### Calculated maximum atomic spin moment and gap between filled and empty levels for point defects in crystals that contain aluminium

For 6 point defects in crystals that contain aluminium we computed the maximum atomic spin moment and gap between filled and empty levels with LDA in CP2K, and the results are collected in the table. Before these calculations, the structures had already been relaxed with HSE06.

| crystal | crystal structure | defect | max. spin moment of an atom (μB) | gap between filled and empty levels (eV) |
|---|---|---|---|---|
| CaAl2O4 | P2_1/m | Hg-doped, cell of 56 atoms | 0.2 | 0.5 |
| ZnAlNO | Pca2_1 | C-doped, cell of 32 atoms | 0.6 | 0.2 |
| MgAl2O4 | Cmcm | Ni-doped, cell of 70 atoms | 0.7 | 0.6 |
| AlN | wurtzite | Mn-doped, cell of 72 atoms | 3.7 | 0.1 |
| Al2O3 | C2/m | As-doped, cell of 60 atoms | 0.6 | 0.3 |
| AlAgO2 | Pna2_1 | P-doped, cell of 32 atoms | 0.4 | 0.1 |

We looked for a trend between the maximum atomic spin moment and the gap between filled and empty levels here and found none worth stating.